# Table of Drude plasma energy and phonon-limited resistivity at 300 K for crystals of space group P-4m2

The following table summarises the Drude plasma energy and phonon-limited resistivity at 300 K of 11 crystals of space group P-4m2, each calculated with PBEsol as implemented in the unnamed code.

| crystal | Drude plasma energy (eV) | resistivity from phonons at 300 K (μΩ cm) |
|---|---|---|
| Zr2CuSb3 | 3.508 | 43.21 |
| Zr2PdSb3 | 3.750 | 39.21 |
| Zr2AlSb3 | 3.661 | 28.38 |
| Zr2GaSb3 | 3.812 | 27.46 |
| TiWC2 | 4.848 | 26.28 |
| TaNbC2 | 5.650 | 20.61 |
| In2Au2SnSb | 6.011 | 20.28 |
| ZrTaC2 | 4.590 | 17.51 |
| TiTaC2 | 4.707 | 14.99 |
| In2Ni2SnSb | 4.839 | 14.36 |
| In2Cu2SnSb | 6.567 | 10.15 |

Among the crystals in the table, In2Cu2SnSb has the highest Drude plasma energy (6.567 eV) and Zr2CuSb3 has the lowest Drude plasma energy (3.508 eV). Looking down the table, one sees that the phonon-limited resistivity at 300 K mostly runs opposite to the Drude plasma energy: crystals with a higher Drude plasma energy usually have a lower phonon-limited resistivity at 300 K. A comparison of TiWC2 with ZrTaC2 runs against this tendency: TiWC2 has a higher Drude plasma energy (4.848 eV against 4.590 eV), and yet its phonon-limited resistivity at 300 K, 26.28 μΩ cm, is higher than the 17.51 μΩ cm of ZrTaC2. If the table is split into the 5 crystals that contain zirconium and the others, the mean Drude plasma energy is 3.864 eV for the first group and 5.437 eV for the second.